For 15 crystals that contain platinum, the table gives the densities as calculated with PBEsol+D3(BJ)+ATM in GPAW. We take the mean atomic mass from the formula, not from the calculations.

```
crystal	mean atomic mass (u)	density (g/cm³)
Al2Pt (antifluorite)	83.0	8.23
PtS2 (CdI2 type)	86.4	8.80
Ti3Pt (Pm-3n)	84.7	9.38
PtSe2 (CdI2 type)	117.7	10.33
PtS (P4_2/mmc)	113.6	10.51
PtTeSe (P3m1)	133.9	10.64
AlPt (CsCl type)	111.0	13.13
Ni3Pt (Cu3Au type)	92.8	13.33
PtMo3 (Cu3Au type)	120.7	13.57
PtMo (WC type)	145.5	16.49
NiPt (P4/mmm)	126.9	16.63
TiPt3 (Cu3Au type)	158.3	18.13
Pt3Sn (Cu3Au type)	176.0	18.63
MnPt3 (Cu3Au type)	160.0	18.65
NiPt3 (Cu3Au type)	161.0	19.40
```

The table places NiPt3 at one end of the density range, with 19.40 g/cm³, and Al2Pt at the other, with 8.23 g/cm³. In most cases, a higher density goes together with a higher mean atomic mass. The tendency does not hold for Ni3Pt and PtSe2. With 13.33 g/cm³ against 10.33 g/cm³, Ni3Pt has the higher density, yet its mean atomic mass (92.8 u) is lower than that of PtSe2 (117.7 u). A larger volume per atom explains why PtSe2 falls behind Ni3Pt in density despite heavier atoms. The volumes per atom are 18.91 Å³ for PtSe2 and 11.56 Å³ for Ni3Pt.